Below are 7 crystals of space group P4/mmm that contain nitrogen with their maximum zone-centre phonon frequency without LO shift and elastic constant C11. All values were calculated with PBE using the unnamed code.

```
crystal    max. phonon at Γ, no LO shift (cm⁻¹)  C11 (GPa)
K2CaIN                                    366.2         31
Mg6Zn2AlN                                 659.2         80
CaAg2IN                                   376.0         88
Mg6Zn2PN                                  640.6        100
ScInN2                                    491.8        355
Cr2CN                                     555.9        440
TaNbN2                                    454.7        477
```

In this table, elastic constant C11 and maximum zone-centre phonon frequency without LO shift show no clear relation. Maximum zone-centre phonon frequency without LO shift ranges from 366.2 cm⁻¹ for K2CaIN to 659.2 cm⁻¹ for Mg6Zn2AlN.